Table of density and mean nearest-neighbour distance for a set of crystals that contain selenium

Calculations with PBEsol in GPAW have now been completed for 8 crystals that contain selenium, and the table presents the resulting density and mean nearest-neighbour distance.

| crystal | structure | density (g/cm³) | mean nearest-neighbour distance (Å) |
|---|---|---|---|
| PtSn3Se8 | R-3m | 6.39 | 2.595 |
| Y3BiSe4 | Pm-3m | 6.69 | 2.907 |
| CdCu2SiSe4 | I-42m | 5.50 | 2.375 |
| Sn2TeSe | Cm | 6.44 | 2.990 |
| Ga2Ag2Se3S | C2 | 5.52 | 2.400 |
| LiLu4AlSe8 | F-43m | 6.41 | 2.543 |
| CdAg2GeSe4 | I-42m | 5.79 | 2.480 |
| GaIn3Te3Se | P1 | 6.79 | 2.912 |

Of the crystals in the table, GaIn3Te3Se has the highest density, at 6.79 g/cm³, and CdCu2SiSe4 the lowest, at 5.50 g/cm³. The table shows a tendency for density and mean nearest-neighbour distance to increase together, though not without exceptions. One departure from the trend concerns Y3BiSe4 and Sn2TeSe. With a density of 6.69 g/cm³, Y3BiSe4 lies above Sn2TeSe at 6.44 g/cm³, but its mean nearest-neighbour distance, 2.907 Å, is smaller than that of Sn2TeSe, 2.990 Å. It remains outside the scope of such calculations to show whether all these crystals can be made, and some are known only on paper.